## Table of calculated maximum gap near the Fermi level and maximum atomic spin moment: point defects in crystals that contain indium

The maximum gap near the Fermi level and maximum atomic spin moment of 9 point defects in crystals that contain indium are listed in the table below. All values were calculated with PBEsol+D3 in SIESTA. The crystal structures had previously been relaxed with PBE.

```
crystal,crystal structure,defect,max. gap near the Fermi level (eV),max. spin moment of an atom (μB)
In2Ge2O7,C2/m,14.3% N,0.4,0.740
AlGa4InN6,P3m1,"Ga vacancy (site 2 of 4), cell of 35 atoms",0.4,0.624
In2O3,R-3c,"In vacancy, cell of 29 atoms",0.6,0.559
Ga3InO6,Cm,"Ga vacancy (site 1 of 3), cell of 29 atoms",0.8,0.654
Al2InN3,Cm,"Al vacancy (site 2 of 4), cell of 35 atoms",1.1,0.645
AlGa2InO6,R3,"Cd-doped, cell of 40 atoms",1.7,0.133
AlGaIn2O6,R3,"Ga vacancy, cell of 39 atoms",1.7,0.331
AlInO3,R32,"Al vacancy, cell of 39 atoms",2.1,0.299
Al2GaInO6,R3,"In vacancy, cell of 39 atoms",2.6,0.506
```

Values of the maximum atomic spin moment range from 0.133 μB for Cd-doped AlGa2InO6 to 0.740 μB for In2Ge2O7 with 14.3% N. Across the table, a larger maximum gap near the Fermi level mostly coincides with a smaller maximum atomic spin moment. The tendency does not hold for the In vacancy in Al2GaInO6 and Cd-doped AlGa2InO6. With a maximum gap near the Fermi level of 2.6 eV, the In vacancy in Al2GaInO6 exceeds Cd-doped AlGa2InO6 (1.7 eV), but its maximum atomic spin moment, 0.506 μB, is larger than that of Cd-doped AlGa2InO6, 0.133 μB. A mean maximum atomic spin moment of 0.423 μB is obtained for the 6 crystals that contain aluminium, and one of 0.651 μB for the rest.